Computed longitudinal speed of sound, elastic constant C11, lattice parameter a and formation energy for a set of crystals of space group P6_3/mmc that contain nitrogen

For 7 crystals of space group P6_3/mmc that contain nitrogen, the longitudinal speed of sound, elastic constant C11, lattice parameter a and formation energy given below were obtained from r2SCAN calculations performed with the unnamed plane-wave code.

```
crystal,longitudinal speed of sound (km/s),C11 (GPa),a (Å),formation energy (eV/atom)
TiMoN2,9.2,553,2.85,-1.08
ZnWN2,6.3,582,2.90,-0.41
MgWN2,7.5,624,2.91,-1.08
CdWN2,5.3,482,2.96,-0.18
Zr2RuN,6.2,336,3.21,-1.06
Hf2SN2,5.4,299,3.58,-2.00
SrCuN,5.2,171,3.67,-0.16
```

The lattice parameter a tends to be smaller where the longitudinal speed of sound is higher, although the trend is not strict. An exception is MgWN2: its longitudinal speed of sound (7.5 km/s) is higher than that of ZnWN2 (6.3 km/s), yet its lattice parameter a (2.91 Å) is larger than that of ZnWN2 (2.90 Å). Among the crystals considered, TiMoN2 has the highest longitudinal speed of sound (9.2 km/s) and SrCuN the lowest (5.2 km/s).